### Crystals that contain platinum: density, volume per atom and density of states near the Fermi level

The table lists the density, volume per atom and density of states near the Fermi level of 14 crystals that contain platinum, which we calculate with r2SCAN in the unnamed plane-wave code. The mean atomic mass does not come from the calculations but follows from the formula.

| crystal | structure | density (g/cm³) | mean atomic mass (u) | volume per atom (Å³) | DOS within 0.2 eV of the Fermi level (states/eV per atom) |
|---|---|---|---|---|---|
| Pd5PtC2 | C2 | 11.79 | 94 | 13.2 | 0.4 |
| ZrPtSi2 | Pmn2_1 | 9.06 | 86 | 15.7 | 0.3 |
| Cu6PtRh | P-6m2 | 11.44 | 85 | 12.3 | 0.5 |
| Pt3Ir | P-6m2 | 21.36 | 194 | 15.1 | 1.7 |
| Ag3Pt | Pmmm | 12.93 | 130 | 16.7 | 0.3 |
| PtRh | R-3m | 17.04 | 149 | 14.5 | 1.6 |
| Pt2Ge | I4/mmm | 15.43 | 154 | 16.6 | 0.3 |
| HfPtGe2 | Pmn2_1 | 12.04 | 130 | 17.9 | 0.3 |
| NbPt8 | I4/mmm | 19.78 | 184 | 15.4 | 0.8 |
| PtRhMo6 | Pm-3 | 11.82 | 109 | 15.3 | 1.2 |
| Zn3Pt2 | P6_3/mmc | 11.46 | 117 | 17.0 | 0.3 |
| Ba2AuPtAs2 | P-6m2 | 8.43 | 136 | 26.8 | 0.3 |
| TiPtMo2 | P4_2/mmc | 11.60 | 109 | 15.6 | 1.2 |
| PtRu | CsCl type | 16.68 | 148 | 14.7 | 1.3 |

Pt3Ir shows the highest density in the table (21.36 g/cm³), while Ba2AuPtAs2 shows the lowest (8.43 g/cm³). A higher density tends to go with a higher mean atomic mass in this set.

Pd5PtC2 and Ba2AuPtAs2 run against this tendency: Pd5PtC2 has the higher density of the two (11.79 g/cm³ against 8.43 g/cm³), yet its mean atomic mass, 94 u, is lower than that of Ba2AuPtAs2, 136 u. Although the atoms of Ba2AuPtAs2 are heavier than those of Pd5PtC2, Ba2AuPtAs2 has the lower density. Density is mean atomic mass over volume per atom, and the volume per atom of Ba2AuPtAs2 (26.8 Å³) exceeds that of Pd5PtC2 (13.2 Å³).